Computed lattice parameter c and volume per atom for crystals of space group C2/c that contain carbon

For 14 crystals of space group C2/c that contain carbon, we calculated the lattice parameter c and volume per atom with PBEsol, using VASP 6.6.1, and the results are collected in the table below.

```
crystal      c (Å)  volume per atom (Å³)
CO2          7.263                 7.714
HfTi2CN2     5.325                10.292
Ta2VC3       5.334                10.345
TaNbC2       5.442                10.986
Hf4CN3       5.534                11.553
MgC2         7.093                11.906
SrC2N2O2     8.027                14.308
CaC2         7.300                15.601
SrC2S2N2     8.012                18.569
SrC2         7.732                18.731
ZnAg2C4S4N4  7.977                20.062
SrSe2C2N2    8.115                20.128
BaC2S2N2     8.410                20.987
SrTe2C2N2    8.341                23.017
```

The values of the volume per atom span from 7.714 Å³, found for CO2, to 23.017 Å³, found for SrTe2C2N2. In general, the volume per atom is larger where the lattice parameter c is larger, although the trend is not strict. The trend does not hold for CO2 and TaNbC2. Although the lattice parameter c of CO2, 7.263 Å, is larger than that of TaNbC2, 5.442 Å, its volume per atom is smaller, at 7.714 Å³ against 10.986 Å³. The comparison of SrC2N2O2 with SrC2 departs from the tendency as well, since SrC2N2O2 has the larger lattice parameter c, 8.027 Å compared with 7.732 Å, while its volume per atom is smaller, at 14.308 Å³ against 18.731 Å³. The lattice parameter c of CO2 (7.263 Å) is close to that of CaC2 (7.300 Å), whereas their volume per atom is clearly different (7.714 Å³ and 15.601 Å³). The volume per atom grows steadily along MgC2 11.906 Å³, CaC2 15.601 Å³, SrC2 18.731 Å³, in which only one element changes, each time to the next member down its group. It should be kept in mind that the calculations say nothing about whether each of these crystals can actually be made, and some are known only on paper.